## Calculated change in volume per atom and distance to the site's neighbours of point defects in crystals that contain phosphorus

I ran PBEsol calculations in VASP for 13 point defects in crystals that contain phosphorus, and the table gives the resulting change in volume per atom and distance to the site's neighbours.

| crystal | crystal structure | defect | change in volume (%) | mean distance to neighbours (Å) |
|---|---|---|---|---|
| AlInAsP | Pmm2 | Si-doped, cell of 32 atoms | -0.1 | 2.3691 |
| In2Pd3PCl | R3m | S-doped, cell of 28 atoms | 0.4 | 2.2958 |
| GaAlP2 | Pmn2_1 | 12.5% Cd, +1.5% biaxial strain in the (001) plane | 0.7 | 2.5059 |
| TaNbP2 | C2 | 16.7% Ti | -0.3 | 2.4967 |
| VPO5 | C2/m | Sn-doped, cell of 28 atoms | 9.9 | 1.9603 |
| Ga2In2SbP3 | Amm2 | 16.7% Si | 0.3 | 2.5019 |
| GaInAsP | P-4m2 | Pb-doped, +1.5% biaxial strain in the (001) plane, cell of 32 atoms | 1.7 | 2.7115 |
| SrZrPI | R3m | Ca-doped, cell of 28 atoms | -0.8 | 2.7529 |
| Al3Ga3As4P2 | P3m1 | 8.33% Mg | 0.5 | 2.5193 |
| Cs2Ni3P2I2 | Fmm2 | 16.7% Cu | 1.1 | 2.2738 |
| TaNb3P4 | Pmm2 | Zr-doped, −1.2% biaxial strain in the (010) plane, cell of 32 atoms | 0.6 | 2.5639 |
| In2AsP | P-4m2 | 6.25% Pb | 1.5 | 2.7308 |
| KNiPS4 | P4_2/mnm | Cs-doped, cell of 28 atoms | 4.0 | 3.5522 |

Of the crystals listed, Sn-doped VPO5 has the largest change in volume per atom, at 9.9 %, while Ca-doped SrZrPI has the smallest, at -0.8 %. I see no clear relation between the distance to the site's neighbours and the change in volume per atom in this table.